Calculations with r2SCAN+D3(BJ)-ATM in the unnamed code were carried out for 9 sheets that contain tellurium. The table gives the resulting mean nearest-neighbour distance and band gap.

\begin{tabular}{lrrr}
\hline
crystal & form & mean nearest-neighbour distance (Å) & band gap (eV) \\
\hline
TiSnTe2S2 & single layer & 2.58 & 0.0 \\
TiSnTeSeS2 & single layer & 2.54 & 0.0 \\
Ti2Sn2TeSe3S4 & single layer & 2.53 & 0.0 \\
PtTeSe & 4 layers & 2.60 & 0.0 \\
Ti2Sn2Te3SeS4 & single layer & 2.56 & 0.0 \\
Bi2Sb2Te3Se3 & 2 layers & 2.91 & 0.8 \\
Y2Te2Se & parallel, Te over Y & 2.97 & 1.2 \\
YSbTe2Se & single layer & 2.93 & 1.4 \\
CdMoTeO6 & single layer & 1.86 & 3.6 \\
\hline
\end{tabular}

The mean nearest-neighbour distance ranges from 1.86 Å for CdMoTeO6 to 2.97 Å for Y2Te2Se. For the crystals listed, the band gap gives no reliable indication of the mean nearest-neighbour distance.